Computed formation energy, maximum zone-centre phonon frequency without LO shift and density across crystals that contain silicon

Calculations with LDA in VASP 6.6.1 gave the formation energy, maximum zone-centre phonon frequency without LO shift and density shown here. The set covers 7 crystals that contain silicon.

| crystal | structure | formation energy (eV/atom) | max. phonon at Γ, no LO shift (cm⁻¹) | density (g/cm³) |
|---|---|---|---|---|
| SiGeS4 | P-4m2 | −0.528 | 614 | 3.104 |
| Si3Sn | P3m1 | 0.137 | 461 | 3.680 |
| MgSiO3 | R-3 | −3.185 | 793 | 3.871 |
| SiGe | Pmma | 0.015 | 484 | 3.963 |
| TiNbSi2 | Pmmm | −0.515 | 407 | 5.607 |
| NiRu3Si8 | Pm-3m | −0.374 | 378 | 5.727 |
| Cd3SiTe | Pmmm | 0.169 | 278 | 6.933 |

In most cases, where the maximum zone-centre phonon frequency without LO shift is higher, the density is lower. Compare MgSiO3 and SiGeS4. MgSiO3 has the higher maximum zone-centre phonon frequency without LO shift, 793 cm⁻¹ against 614 cm⁻¹. Its density, 3.871 g/cm³, is still higher than the 3.104 g/cm³ of SiGeS4. The density is highest for Cd3SiTe and lowest for SiGeS4. The two values are 6.933 g/cm³ and 3.104 g/cm³. LDA tends to underestimate volumes slightly. As a result, densities are slightly overestimated.